### Computed Fermi velocity, density and lattice parameter a for crystals of the Cu3Au type

This memo covers 11 crystals of the Cu3Au type. Their Fermi velocity, density and lattice parameter a come from rSCAN calculations run in VASP and are given in the table that follows. Unlike the other columns, the mean atomic mass needs no calculation, since the formula alone determines it.

```
crystal,mean Fermi velocity (×10⁵ m/s),density (g/cm³),mean atomic mass (u),a (Å)
FeNi3,3.74,8.9,58,3.51
PtRu3,6.24,14.9,125,3.82
TiPd3,2.67,10.3,92,3.89
Zn3Au,12.99,11.0,98,3.90
HfRh3,4.70,13.5,122,3.91
TiPt3,2.77,17.4,158,3.92
ScPt3,4.02,16.6,158,3.98
InPt3,4.18,17.9,175,4.02
InAg3,13.03,9.9,110,4.18
AuHg3,10.03,15.1,200,4.44
AuSn3,9.50,9.4,138,4.61
```

The highest density in the table belongs to InPt3, and the lowest density belongs to FeNi3. The table shows a positive tendency between mean atomic mass and density. A higher mean atomic mass mostly comes with a higher density. When AuSn3 and Zn3Au are compared, the tendency is reversed: AuSn3 has the higher mean atomic mass, 138 u against 98 u, yet its density is lower, 9.4 g/cm³ against 11.0 g/cm³. AuSn3 has heavier atoms than Zn3Au, yet it is less dense. This follows from the volume per atom, 24.5 Å³ for AuSn3 against 14.9 Å³ for Zn3Au, because density is mean atomic mass divided by volume per atom. A second exception is AuHg3, which has a higher mean atomic mass than TiPt3 (200 u against 158 u), yet its density is lower than that of TiPt3 (15.1 g/cm³ against 17.4 g/cm³). The heavier atoms of AuHg3 would by themselves raise its density relative to TiPt3. This is outweighed by the room they take up: 21.9 Å³ per atom for AuHg3, 15.1 Å³ for TiPt3. That is why AuHg3 ends up less dense. The mean density is 16.7 g/cm³ among the 4 crystals that contain platinum and 11.2 g/cm³ among those that do not.